For 12 crystals that contain molybdenum, the maximum atomic spin moment and formation energy given here were calculated with PBE, using VASP. Unlike the other columns, the mean atomic mass is obtained from the formula alone and not from the calculations.

```
crystal                mean atomic mass (u)  max. spin moment of an atom (μB)  formation energy (eV/atom)
Ta2VMoO8 (Cm)                          53.1                               2.0                      -2.375
LiMoP2O8 (P2_1/c)                      24.4                               0.8                      -2.103
MoSn3S8 (R-3m)                         59.0                               1.3                      -0.350
GaMo4Te8 (F-43m)                      113.4                               0.2                      -0.236
Hf9CrGaMo3 (P6_3/mmc)                 144.0                               0.0                      -0.143
TaMn4Mo (P6_3/mmc)                     82.8                               0.5                      -0.114
Mn2Co4Mo6C (Fd-3m)                     71.8                               0.9                      -0.083
Ni3Mo3B (Fd-3m)                        67.8                               0.0                      -0.064
Zr9Cr3NiMo (P6_3/mmc)                  80.8                               0.0                      -0.048
Fe11Mo6C5 (C2/m)                       56.8                               1.9                      -0.016
CoNiMo (I4mm)                          71.2                               1.0                       0.060
Co4WMo3 (P-6m2)                        88.4                               0.5                       0.207
```

The maximum atomic spin moment and the mean atomic mass tend to move in opposite directions: where the maximum atomic spin moment is larger, the mean atomic mass is mostly lower. TaMn4Mo and Ni3Mo3B illustrate that the relation is not strict: TaMn4Mo has the larger maximum atomic spin moment of the two (0.5 μB against 0.0 μB), yet the higher mean atomic mass (82.8 u against 67.8 u).

Whether each of these crystals can actually be synthesized is not shown by such calculations. Some are known only as hypothetical structures.